For 6 crystals of space group P2_12_12 that contain oxygen, we calculated static permittivity, lattice parameter b and electronic permittivity with PBEsol as implemented in VASP 6.6.1, and the results are collected below.

| crystal | static relative permittivity | b (Å) | electronic relative permittivity |
|---|---|---|---|
| SiGeO4 | 12.53 | 4.65 | 3.97 |
| SnSiO4 | 14.96 | 4.91 | 4.15 |
| NbAlO4 | 47.36 | 4.94 | 5.52 |
| HfTiO4 | 54.67 | 5.06 | 6.10 |
| HfSnO4 | 17.45 | 5.18 | 4.68 |
| NaAgH2O2 | 13.09 | 6.78 | 4.09 |

Looking at the static permittivity, HfTiO4 sits at the top with 54.67, while SiGeO4 is at the bottom with 12.53. If you order the table by static permittivity, the electronic permittivity comes out in the same order too, with no exceptions.